### Crystals of two elements compared by effective hole mass and minimum direct gap

Here we have 10 crystals of two elements. For each one, the effective hole mass and minimum direct gap were calculated with r2SCAN+rVV10 in VASP 6.6.1.

\begin{tabular}{lrrr}
\hline
crystal & structure & hole mass (mₑ) & minimum direct gap (eV) \\
\hline
PdO2 & CdI2 type & 3.16 & 1.61 \\
InF & rock salt & 0.23 & 0.96 \\
HfSe2 & CdI2 type & 0.32 & 1.78 \\
InSe & P6\_3/mmc & 0.22 & 0.83 \\
CdCl2 & Ibam & 1.18 & 3.59 \\
GaAs & zinc blende & 0.12 & 1.00 \\
SiGe & Cm & 0.16 & 0.69 \\
Zr3N4 & I-43d & 1.26 & 2.01 \\
Te2C & Pa-3 & 0.67 & 1.49 \\
SnO & Cmce & 0.71 & 1.99 \\
\hline
\end{tabular}

Put the minimum direct gap next to the effective hole mass. Where the minimum direct gap is larger, the effective hole mass is mostly larger as well. CdCl2 and PdO2 break the pattern. The minimum direct gap of CdCl2 is larger: 3.59 eV against 1.61 eV. But its effective hole mass is smaller: 1.18 mₑ against 3.16 mₑ. In the table, PdO2 has the largest effective hole mass. That value is 3.16 mₑ. At the other end sits GaAs, with 0.12 mₑ.